**Summary of computed band gap and electron affinity for films that contain cadmium**

The following table contains the calculated band gap and electron affinity for 8 films that contain cadmium. All values were obtained with PBEsol in GPAW.

| crystal | crystal structure | film | band gap (eV) | electron affinity (eV) |
|---|---|---|---|---|
| CdSiCS(11-20) | P3m1 | 8.3 Å | 0.63 | 4.1 |
| CdS(10-10) | NiAs type | 6.6 Å | 0.87 | 4.8 |
| CdTe(10-10) | wurtzite | 15.9 Å | 1.11 | 4.2 |
| MgZnCdO3(11-20) | P3m1 | 6.6 Å | 1.37 | 4.4 |
| Cd4Te2SeS(010) | Cm | 6.6 Å | 1.46 | 4.0 |
| CdHgTeS(11-20) | P3m1 | 6.5 Å | 1.49 | 4.0 |
| CdZnS2(11-20) | P3m1 | 7.9 Å | 2.14 | 4.0 |
| Mg2Cd3Te3Se2(010) | Cm | 4.5 Å | 2.32 | 3.4 |

The electron affinity ranged from 3.4 eV for Mg2Cd3Te3Se2(010) to 4.8 eV for CdS(10-10). In most cases, a larger band gap was accompanied by a smaller electron affinity. For MgZnCdO3(11-20) and CdSiCS(11-20), the relation was reversed: MgZnCdO3(11-20) had the larger band gap (1.37 eV, compared with 0.63 eV), yet its electron affinity (4.4 eV) was larger than that of CdSiCS(11-20) (4.1 eV).